Volume per atom and density of states near the Fermi level of crystals of four elements

Let me start with what is in the table: 14 crystals of four elements and their volume per atom and density of states near the Fermi level, each value from a Quantum ESPRESSO 7.5 calculation with PBEsol.

| crystal | structure | volume per atom (Å³) | DOS within 0.2 eV of the Fermi level (states/eV per atom) |
|---|---|---|---|
| TaNb2CN2 | P3m1 | 10.82 | 0.40 |
| HfTa2NbC4 | I4/mmm | 11.23 | 0.29 |
| InCuH2O2 | C2 | 11.26 | 0.04 |
| Ti2VMn4W | R-3m | 12.40 | 0.60 |
| Al3Ga2AsN4 | Imm2 | 12.75 | 0.13 |
| KLaNb2O6 | P4/mmm | 12.91 | 0.27 |
| TiAlMoC | P-6m2 | 13.19 | 0.51 |
| CsGaRe2O6 | P4/mmm | 13.21 | 0.57 |
| BaNb2PbO6 | P4/mmm | 13.37 | 0.30 |
| W2MoSi5Ge | I4mm | 13.57 | 0.10 |
| Ti2NbVSi4 | Pmmm | 14.10 | 0.55 |
| Y2Co2S3O3 | P-4m2 | 14.55 | 0.64 |
| K2SnPbH6 | P4/mmm | 16.72 | 0.10 |
| LiBTeS | Pmm2 | 18.62 | 0.17 |

Knowing the volume per atom of one of these crystals wouldn't let us guess its density of states near the Fermi level with any confidence. Averaging the volume per atom over the 3 crystals that contain carbon gives 11.75 Å³. Over the others it gives 13.95 Å³.